This table collects calculated band gap and effective electron mass for 14 crystals that contain germanium, obtained with PBE as implemented in FLEUR MaX-R8.1. Structural relaxation preceded the calculations and was done with rev-vdW-DF2.

```
crystal     structure  band gap (eV)  electron mass (mₑ)
Ge2As2Te5       P-3m1          0.291                 0.1
GeBi3SbTe7       P3m1          0.336                 0.1
Sc4GeTe7        P-3m1          0.382                 0.6
GeC          P6_3/mmc          0.466                 0.1
GeBi3SbS7        P3m1          0.555                 0.2
GeSnO2           P4mm          0.691                 0.3
Sc2Ge2Se5       P-3m1          0.767                 0.2
Y2Ge2Te5        P-3m1          0.919                 0.2
Sc2Ge2S5        P-3m1          0.922                 0.4
MgGeO2         P4/nmm          1.001                 0.4
GePbO2           P4mm          1.012                 0.3
Ge3SnI8         P-6m2          1.234                 0.8
GePbO2         P4/nmm          1.431                 0.3
Ge3SnBr8        P-6m2          1.674                 1.1
```

Of all entries, Ge3SnBr8 has the largest band gap (1.674 eV) and Ge2As2Te5 the smallest (0.291 eV). There is a tendency for the effective electron mass to be larger where the band gap is larger. One case against the tendency: Y2Ge2Te5, with a larger band gap than Sc4GeTe7 (0.919 eV against 0.382 eV), has an effective electron mass of 0.2 mₑ, which is smaller than the 0.6 mₑ of Sc4GeTe7. A mean band gap of 0.482 eV holds for the 4 crystals that contain tellurium, against 0.975 eV for all others.